## Shear modulus, longitudinal speed of sound and transverse speed of sound for a set of crystals that contain iridium

This table summarises the shear modulus, longitudinal speed of sound and transverse speed of sound of 11 crystals that contain iridium. The values are not measured but were calculated with PET-OMat-S in UPET 0.3.1. Unlike the other quantities, the mean atomic mass is not calculated but derived from the chemical formula.

```
crystal            shear modulus (GPa)  longitudinal speed of sound (km/s)  mean atomic mass (u)  transverse speed of sound (km/s)
TaVIr2 (P4/mmm)                    120                                4.97                154.08                               2.7
NiIrSi (P-62m)                      75                                5.22                 93.00                               2.5
Zr4Ir7Ge6 (Im-3m)                   93                                4.99                126.25                               2.7
FeNiIr2 (P-6m2)                    121                                5.24                124.74                               2.7
CoIrSi2 (P2_1)                      80                                5.73                 76.83                               2.8
Ni2Cu2Ir (I4/mmm)                   70                                4.88                 87.34                               2.4
PdIrGe2 (Pmc2_1)                    61                                4.50                110.97                               2.3
Hf4Ti3IrSi8 (Pm)                    75                                5.50                 79.65                               3.0
Cu2AgIr (P2/m)                      53                                4.34                106.80                               2.1
ZrTiIrMo (F-43m)                    75                                5.22                106.82                               2.6
IrMoO5 (Amm2)                       80                                6.61                 52.60                               3.5
```

Of the crystals listed, IrMoO5 has the highest longitudinal speed of sound, at 6.61 km/s, and Cu2AgIr the lowest longitudinal speed of sound, at 4.34 km/s. Crystals with a higher longitudinal speed of sound tend, on the whole, to have a higher transverse speed of sound as well. NiIrSi departs from this trend. Its longitudinal speed of sound is higher than that of TaVIr2 (5.22 km/s against 4.97 km/s), yet its transverse speed of sound is lower (2.5 km/s against 2.7 km/s).